The table lists the transverse speed of sound, estimated Vickers hardness, Poisson's ratio and lattice parameter a of 10 crystals of space group P31m that contain nitrogen, calculated with MACE-MPA-0 in MACE.

| crystal | transverse speed of sound (km/s) | estimated Vickers hardness (GPa) | Poisson's ratio | a (Å) |
|---|---|---|---|---|
| B6AsP2N3 | 5.040 | 13.86 | 0.30 | 5.0720 |
| B6As2PN3 | 4.639 | 13.38 | 0.30 | 5.1112 |
| B6P5N | 5.768 | 14.56 | 0.24 | 5.4411 |
| AlGa5N6 | 4.309 | 15.48 | 0.23 | 5.5293 |
| Al5InN6 | 4.950 | 14.98 | 0.26 | 5.5415 |
| Al3Ga2InN6 | 4.456 | 14.72 | 0.26 | 5.5817 |
| AlIn5N6 | 3.052 | 8.86 | 0.29 | 6.0754 |
| Al2Ga3InP3N3 | 3.209 | 6.90 | 0.28 | 6.1362 |
| Al2Ga3InAs3N3 | 2.612 | 5.37 | 0.30 | 6.1724 |
| Al6As3PN2 | 3.167 | 5.31 | 0.34 | 6.2529 |

Where the transverse speed of sound was higher, the lattice parameter a was usually smaller. This did not hold for B6P5N and B6AsP2N3. B6P5N had a higher transverse speed of sound (5.768 km/s, against 5.040 km/s for B6AsP2N3), and yet its lattice parameter a was larger: 5.4411 Å against 5.0720 Å. Of all entries, the lattice parameter a was largest for Al6As3PN2 (6.2529 Å) and smallest for B6AsP2N3 (5.0720 Å).